Crystals that contain palladium: elastic constant C33, minimum optical phonon frequency and shear modulus

The following table contains calculated values: the elastic constant C33, minimum optical phonon frequency and shear modulus of 8 crystals that contain palladium, obtained with PBEsol in the unnamed plane-wave code.

```
crystal            C33 (GPa)  min. optical phonon at Γ (cm⁻¹)  shear modulus (GPa)
CaPdBN (P4/nmm)          279                           117.83                   72
BaPdSiGe2 (I4mm)         135                           110.54                   45
Ta3Pd2 (I4/mmm)          288                           102.69                   67
V4Pd5 (I4/mmm)           244                            93.38                   50
SrPdP (P6_3/mmc)         106                            74.49                   35
ZrPd7As2 (I4/mmm)        201                            73.78                   46
Pd2SiGe (P4/mmm)         124                            55.05                   11
Rb2PdC2 (P-3m1)          253                            37.71                   15
```

In general, a higher elastic constant C33 goes together with a higher shear modulus. Rb2PdC2 and BaPdSiGe2 form an exception: with elastic constant C33 values of 253 GPa and 135 GPa, the shear modulus of Rb2PdC2 (15 GPa) is lower than that of BaPdSiGe2 (45 GPa). The elastic constant C33 ranges from 106 GPa for SrPdP to 288 GPa for Ta3Pd2.